This table covers 12 point defects in crystals that contain carbon. Their distance to the site's neighbours and change in volume per atom were calculated with PET-OMat-S using UPET 0.3.1.

```
crystal	crystal structure	defect	mean distance to neighbours (Å)	change in volume (%)
Ta3AlC2	P6_3/mmc	16.7% Cd	3.039	1.006
Zr2Mo2SiC3	P6_3mc	16.7% Al	2.827	0.512
ZrHfC2	R-3m	25% F	2.687	21.760
MgNi3C	Pm-3m	12.5% Li	2.667	-0.614
MgAl2C2	P-3m1	16.7% P	2.404	10.257
In2CS	R3m	7.14% Hg	2.314	0.492
Ti2C	Fd-3m	6.25% S	2.313	1.370
Hf4Ti2C3N3	C2/m	11.1% B	2.247	0.605
VSiC2	R3m	In-doped, cell of 28 atoms	2.215	2.519
Si7SnC8	R3m	12.5% N	2.068	-1.063
Cr2AlC	P6_3/mmc	25% Ni	1.986	-0.309
CO2	P3_121	Al-doped, cell of 54 atoms	1.706	4.695
```

Of the crystals listed, Ta3AlC2 with 16.7% Cd has the largest distance to the site's neighbours, 3.039 Å, and Al-doped CO2 the smallest, 1.706 Å. In this set, the distance to the site's neighbours does not follow the change in volume per atom in any recognizable way.